For 9 crystals of space group Cm, the density, Debye temperature, shear modulus and Poisson's ratio were calculated with PBEsol, using the unnamed code. The values are collected below.

| crystal | density (g/cm³) | elastic Debye temperature (K) | shear modulus (GPa) | Poisson's ratio |
|---|---|---|---|---|
| AlGa2Cd3Bi3Te3 | 6.36 | 175.0 | 18.1 | 0.309 |
| MgCd2Hg3S6 | 5.86 | 194.1 | 16.6 | 0.373 |
| Ga3BAs3N | 5.46 | 369.0 | 45.5 | 0.272 |
| In2SiGeO7 | 5.36 | 443.7 | 50.9 | 0.327 |
| In4I2BrCl | 5.36 | 136.1 | 9.0 | 0.310 |
| AlGaIn2Sb3As | 5.31 | 236.1 | 26.0 | 0.279 |
| AlGaIn4As6 | 5.31 | 265.5 | 30.0 | 0.284 |
| Sn4Se5S3 | 5.30 | 235.7 | 23.2 | 0.240 |
| GaIn3Te2S4 | 4.47 | 175.6 | 12.1 | 0.236 |

Sorting by Poisson's ratio roughly sorts by density as well, in the same direction. This does not hold for In2SiGeO7 against AlGa2Cd3Bi3Te3. With 0.327 its Poisson's ratio is higher than the 0.309 of AlGa2Cd3Bi3Te3, but its density is lower: 5.36 g/cm³ compared with 6.36 g/cm³. AlGaIn4As6 and Ga3BAs3N likewise do not follow the pattern. AlGaIn4As6 has a higher Poisson's ratio than Ga3BAs3N (0.284 and 0.272), while its density is lower, at 5.31 g/cm³ for AlGaIn4As6 and 5.46 g/cm³ for Ga3BAs3N. No crystal here has a density above that of AlGa2Cd3Bi3Te3, which is 6.36 g/cm³, and none has one below that of GaIn3Te2S4, which is 4.47 g/cm³. Taking only the 5 crystals that contain indium, the mean density comes to 5.16 g/cm³, against 5.75 g/cm³ for the remaining ones.